The table lists the entropy at 298 K and elastic constant C11 of 8 crystals that contain caesium. All values were calculated with PBEsol in VASP.

```
crystal            structure  entropy at 298 K (J/(K·mol of atoms))  C11 (GPa)
Cs2NaScF6              Fm-3m                                   32.0      63.28
CsRbI2                P4/mmm                                   61.8      23.26
CsI                rock salt                                   63.1      24.92
CsYS2                   R-3m                                   36.2      83.76
Cs2AgSbCl6             Fm-3m                                   49.1      49.84
Cs2InAgBr6             Fm-3m                                   55.4      46.07
Cs2HgO2               I4/mmm                                   44.1      30.16
CsCaH3      cubic perovskite                                   21.5      54.50
```

The elastic constant C11 ranges from 23.26 GPa for CsRbI2 to 83.76 GPa for CsYS2. The entropy at 298 K and the elastic constant C11 tend to move in opposite directions. Where the entropy at 298 K is higher, the elastic constant C11 is mostly lower. Compare CsYS2 with CsCaH3. The entropy at 298 K is higher for CsYS2 (36.2 J/(K·mol of atoms)) than for CsCaH3 (21.5 J/(K·mol of atoms)). Still, the elastic constant C11 of CsYS2 is higher, at 83.76 GPa against 54.50 GPa.